# Mean nearest-neighbour distance, formation energy and density for crystals that contain gold: calculated values

The table below gives the mean nearest-neighbour distance, formation energy and density of 10 crystals that contain gold, as calculated with PBE+D3(BJ) in GPAW 26.7.0.

| crystal | structure | mean nearest-neighbour distance (Å) | formation energy (eV/atom) | density (g/cm³) |
|---|---|---|---|---|
| AuBiSe2 | P3m1 | 2.720 | 0.04 | 8.14 |
| Au5HI4 | I4/mmm | 2.314 | 0.01 | 8.01 |
| GaAuS2 | P4/nmm | 2.512 | -0.32 | 7.82 |
| Ga2Au2TeSe3 | P3m1 | 2.523 | -0.07 | 6.96 |
| AlAuSeS | R3m | 2.337 | -0.42 | 5.98 |
| AlAuNCl | R3m | 2.090 | 0.24 | 5.84 |
| Ba2GaAuF8 | P4mm | 2.275 | -2.63 | 5.83 |
| ScAuBr4 | C2/m | 2.682 | -1.26 | 5.30 |
| Ba2GaAuBr8 | P4mm | 2.830 | -1.44 | 5.10 |
| GaAuCl4 | Cmmm | 2.435 | -0.71 | 4.73 |

Where the density is higher, the formation energy is mostly higher too. Against this tendency, GaAuS2 has a higher density than AlAuNCl (7.82 g/cm³ against 5.84 g/cm³) and still a lower formation energy (-0.32 eV/atom against 0.24 eV/atom). Likewise, Ba2GaAuF8 does not follow the tendency when set beside GaAuCl4. At 5.83 g/cm³, its density is higher than the 4.73 g/cm³ of GaAuCl4, while its formation energy (-2.63 eV/atom) is lower than that of GaAuCl4 (-0.71 eV/atom).